A table of change in volume per atom and substitution energy for point defects in crystals that contain hafnium

Using UPET with PET-OMAD-S, I calculated the change in volume per atom and substitution energy of 8 point defects in crystals that contain hafnium, and these are the values.

| crystal | crystal structure | defect | change in volume (%) | substitution energy (eV) |
|---|---|---|---|---|
| HfTiGa4 | I-4m2 | In-doped, cell of 24 atoms | 1.84 | 0.70 |
| HfTiGa2As2 | C2 | Zr-doped, cell of 36 atoms | 1.02 | −0.50 |
| Hf4CoIr3Sb4 | P-43m | Bi-doped, cell of 24 atoms | 0.75 | 1.02 |
| Hf3Rh3Si2Ge | P-6 | As-doped, cell of 27 atoms | 0.70 | 0.68 |
| ZrHfCu2Si4 | P4mm | Ge-doped, cell of 32 atoms | 0.41 | 0.18 |
| HfAl3 | I4/mmm | Zr-doped, cell of 32 atoms | 0.20 | −0.38 |
| Hf | hcp | Ta-doped, cell of 36 atoms | −0.55 | 0.46 |
| Zr2Hf2N3 | R3m | Nb-doped, cell of 28 atoms | −0.64 | 1.32 |

In-doped HfTiGa4 has the largest change in volume per atom in the table (1.84 %), and Nb-doped Zr2Hf2N3 has the smallest change in volume per atom (−0.64 %). I find no clear link between the change in volume per atom and the substitution energy in this set. The defects are neutral, and their energies refer to atoms exchanged with the pure elements.